For 13 crystals of space group P2_1/c that contain oxygen I computed the lattice parameter b and minimum optical phonon frequency with SevenNet-0+D3(BJ) in SevenNet 0.13.0. The table gives the results.

```
crystal    b (Å)  min. optical phonon at Γ (cm⁻¹)
CaLa2ZrO6  5.777                               17
ScAl2BiO6  5.228                              −67
Sc2ZnSiO6  5.276                              108
TiSnPb2O6  5.661                             −166
SrLa2ZrO6  5.676                               71
LaScAl2O6  5.236                              −60
MgNb2O6    5.122                               73
La2ZrPbO6  5.452                              −52
ScAl2InO6  5.133                              −59
HfTiPb2O6  5.688                             −176
LuScAl2O6  5.165                              −80
ZrTiPb2O6  5.718                             −195
YScAl2O6   5.199                              −64
```

Across these crystals, the minimum optical phonon frequency shows no clear dependence on the lattice parameter b. The mean minimum optical phonon frequency is −179 cm⁻¹ for the 3 crystals that contain titanium and −11 cm⁻¹ for the remaining ones.

I list imaginary phonon frequencies as negative numbers in the table. Any such value means the structure is not stable as given.